**The maximum shift of a host atom, maximum gap near the Fermi level and maximum atomic spin moment of point defects in crystals that contain tin**

The following table summarises calculated maximum shift of a host atom, maximum gap near the Fermi level and maximum atomic spin moment for 10 point defects in crystals that contain tin, obtained with PBE in the unnamed plane-wave code.

```
crystal,crystal structure,defect,max. shift of a host atom (Å),max. gap near the Fermi level (eV),max. spin moment of an atom (μB)
GeSnS4,–,"Ge vacancy, sheet, cell of 23 atoms",0.915,0.681,0.38
SiGeSnN4,Pm,"Sn vacancy (site 1 of 2), cell of 27 atoms",0.511,0.763,0.68
Ce2SiSnO8,I-4m2,"Cu interstitial, cell of 37 atoms",0.380,0.735,0.28
Mg2GeSnO6,R3,"Ge vacancy, cell of 39 atoms",0.345,2.494,0.53
GeSnO4,P2_1/c,"Ge vacancy, cell of 35 atoms",0.327,1.076,0.45
Na2CoSnO4,C2/m,"Co vacancy, cell of 31 atoms",0.306,0.380,2.57
SiGe4SnN8,R3m,"Ge vacancy (4-fold site), cell of 27 atoms",0.231,0.677,0.60
Cs2SnI6,Fm-3m,"Sn vacancy, cell of 35 atoms",0.115,0.206,0.53
Sn3PbO8,Cmmm,"Sn vacancy (site 2 of 2), cell of 23 atoms",0.102,0.208,0.65
Cs2SnCl6,Fm-3m,"Cs vacancy, cell of 35 atoms",0.075,2.649,0.04
```

- The two ends of the range in maximum shift of a host atom are marked by the Ge vacancy in GeSnS4, with 0.915 Å, and by the Cs vacancy in Cs2SnCl6, with 0.075 Å.
- Comparing the maximum shift of a host atom with the maximum gap near the Fermi level across the table reveals no clear trend.
- Averaged over the 5 crystals that contain germanium, the maximum shift of a host atom is 0.466 Å, compared with 0.196 Å for the others.